The table lists 16 films that contain tantalum. For each, it gives the mean nearest-neighbour distance and surface energy. All values were calculated with MACE-MPA-0 in MACE 0.3.16.

\begin{tabular}{lrrrr}
\hline
crystal & crystal structure & film & mean nearest-neighbour distance (Å) & surface energy (J/m²) \\
\hline
Ta2O5(010) & Cmmm & 13.1 Å & 1.94 & 0.692 \\
TaGe2(0001) & P6\_222 & 6.8 Å & 2.70 & 1.505 \\
TaNiSi2(100) & Pmn2\_1 & 8.2 Å & 2.40 & 1.529 \\
TaNbAs4(010) & Cm & 6.7 Å & 2.55 & 1.553 \\
HfTaSi2(11-20) & R-3m & 3.7 Å & 2.54 & 1.645 \\
TaNb2C3(001) & I4/mmm & 13.4 Å & 2.18 & 1.696 \\
TaN(10-10) & P-62m & 7.5 Å & 2.07 & 1.798 \\
Ta2CrSi6(001) & C222 & 19.4 Å & 2.53 & 1.929 \\
ZrTa2C3(010) & Pmmn & 6.8 Å & 2.19 & 1.986 \\
TaWSi4(010) & Cmmm & 15.9 Å & 2.60 & 2.023 \\
TaNbC2(11-20) & P-6m2 & 6.1 Å & 2.13 & 2.171 \\
Ta2Co(101) & I4/mcm & 7.6 Å & 2.50 & 2.539 \\
TaW(010) & Cmmm & 4.6 Å & 2.71 & 2.784 \\
TaVC(11-20) & P3m1 & 4.5 Å & 2.02 & 3.065 \\
Ta2C(11-20) & CdI2 type & 7.7 Å & 2.13 & 3.069 \\
TaW2(001) & Fmmm & 6.8 Å & 2.79 & 3.332 \\
\hline
\end{tabular}

Among these crystals, TaW2(001) has the largest mean nearest-neighbour distance. Ta2O5(010) has the smallest one. The surface energy and the mean nearest-neighbour distance show no clear relation in this table.